The table lists the density and minimum optical phonon frequency of 8 crystals that contain zirconium, calculated with r2SCAN in the unnamed code.

\begin{tabular}{lrr}
\hline
crystal & density (g/cm³) & min. optical phonon at Γ (cm⁻¹) \\
\hline
SrZrAl2O6 (R32) & 5.34 & -220 \\
Zr2HfTiSe8 (I-42m) & 6.05 & -31 \\
Sr2ZrNbO6 (P4/mmm) & 5.51 & 49 \\
ZrS2 (Fd-3m) & 3.60 & 60 \\
Zr3N4 (Fd-3m) & 5.74 & 78 \\
ThZr2O6 (C2/m) & 6.40 & 105 \\
Zr2Ag (I4/mmm) & 7.55 & 116 \\
Zr3CN2 (I4/mmm) & 7.00 & 176 \\
\hline
\end{tabular}

The highest density belongs to Zr2Ag and the lowest density to ZrS2. Where the density is higher, the minimum optical phonon frequency is mostly higher too. For Zr2HfTiSe8 and ZrS2 the order is different: Zr2HfTiSe8 has the higher density (6.05 g/cm³ versus 3.60 g/cm³), while its minimum optical phonon frequency (−31 cm⁻¹) is lower than that of ZrS2 (60 cm⁻¹).

Phonon frequencies listed as negative are imaginary. Where they occur, the structure is not stable in this form.